## A table of net spin moments per atom for crystals of four elements

Below are calculated values of the net spin moments per atom for 18 crystals of four elements, obtained with LDA in FLEUR MaX-R8.1. All structures were relaxed with r2SCAN before these calculations. The mean atomic mass listed in the table is taken from the formula rather than from the calculations.

| crystal | mean atomic mass (u) | net moment per atom (μB) |
|---|---|---|
| Fe12CoNiPt2 (I4/mmm) | 73.6 | 2.171 |
| Mn2PbTe2Se (Imm2) | 108.5 | 1.659 |
| Fe4Co2SiGe (P-4m2) | 55.2 | 1.204 |
| Fe4Co2SiGe (Pmn2_1) | 55.2 | 1.204 |
| TiFeBi2O6 (R-3) | 61.8 | 0.400 |
| K3NaCrCl6 (R-3m) | 36.8 | 0.364 |
| Ba2FePbO6 (Fm-3m) | 63.4 | 0.350 |
| Sr2LaRuO6 (R-3) | 51.1 | 0.300 |
| Ba2CoWO6 (Fm-3m) | 61.3 | 0.300 |
| NaY2FeO6 (R-3) | 35.3 | 0.300 |
| Ca2LaRuO6 (R-3) | 41.6 | 0.300 |
| Ca2CoWO6 (Fm-3m) | 41.9 | 0.289 |
| La2TiNiO6 (Fm-3m) | 48.0 | 0.200 |
| AlRuBi2O6 (R-3) | 64.2 | 0.098 |
| Al2Ni2Cu3Pt3 (Pm) | 94.7 | 0.056 |
| Co5IrWMo (Amm2) | 95.8 | 0.000 |
| Al6Co3PtRu2 (P4/mmm) | 61.3 | 0.000 |
| CuPb2TeO6 (I4/m) | 70.2 | 0.000 |

The mean atomic mass does not follow the net spin moment per atom in any evident way here.